# Crystals that contain selenium: volume per atom and minimum direct gap

This page collects the calculated volume per atom and minimum direct gap of 7 crystals that contain selenium, obtained with r2SCAN+rVV10 in VASP 6.6.1. Mean atomic masses come from the formulas, not from the calculations.

| crystal | structure | volume per atom (Å³) | minimum direct gap (eV) | mean atomic mass (u) |
|---|---|---|---|---|
| Y3BiSe2O4 | Amm2 | 17.60 | 2.57 | 69.76 |
| Ge4TeSeS2 | Pm | 23.63 | 1.00 | 70.15 |
| GaSe | C2/m | 24.84 | 1.82 | 74.35 |
| WMoSe4 | Pmma | 20.75 | 1.33 | 99.28 |
| Ge2Sn2Te3Se | Pm | 29.16 | 0.68 | 105.56 |
| HgPbSe2 | P-4m2 | 34.10 | 0.96 | 141.43 |
| TlBiSe2 | R-3m | 29.55 | 0.35 | 142.83 |

Of all entries, Y3BiSe2O4 has the largest minimum direct gap (2.57 eV) and TlBiSe2 the smallest minimum direct gap (0.35 eV). Minimum direct gap and mean atomic mass mostly run opposite: a larger minimum direct gap usually comes with a lower mean atomic mass. GaSe and Ge4TeSeS2 are an exception. With 1.82 eV against 1.00 eV, GaSe has the larger minimum direct gap, yet its mean atomic mass of 74.35 u is higher than the 70.15 u of Ge4TeSeS2.